Calculated net spin moment per atom and density of states near the Fermi level of films with (11-20) faces

Here you will find 10 films with (11-20) faces, each with its net spin moment per atom and density of states near the Fermi level. None of these values are measured. They come from r2SCAN calculations run in the unnamed plane-wave code. Before these calculations, all structures had been relaxed with PBEsol.

\begin{tabular}{lrrrr}
\hline
crystal & crystal structure & film & net moment per atom (μB) & DOS within 0.2 eV of the Fermi level (states/eV per atom) \\
\hline
MnFeNi(11-20) & P3m1 & 3.6 Å & 2.492 & 0.61 \\
CoAg(11-20) & WC type & 6.7 Å & 0.918 & 0.55 \\
AlCo2(11-20) & P-3m1 & 5.9 Å & 0.890 & 0.65 \\
Fe3Ge2(11-20) & P-6m2 & 5.9 Å & 1.430 & 0.74 \\
TiMnSb2(11-20) & – & 8 Å, Ti at the surface & 1.192 & 0.56 \\
Co2Ni2Pt(11-20) & R3m & 5.1 Å & 1.151 & 0.85 \\
InCo3Ni3Pd2(11-20) & – & 8 Å, In at the surface & 0.947 & 0.90 \\
Co2RhRu2(11-20) & R3m & 6.5 Å & 0.960 & 1.24 \\
CoCu2Ag(11-20) & P3m1 & 3.9 Å & 0.457 & 0.38 \\
TaCo2Cu(11-20) & P3m1 & 8.0 Å & 0.823 & 0.91 \\
\hline
\end{tabular}

We see no clear connection between the net spin moment per atom and the density of states near the Fermi level of these crystals. Of the crystals listed, MnFeNi(11-20) has the largest net spin moment per atom (2.492 μB) and CoCu2Ag(11-20) the smallest (0.457 μB). The mean net spin moment per atom is 0.878 μB among the 7 crystals that contain cobalt and 1.705 μB among the others.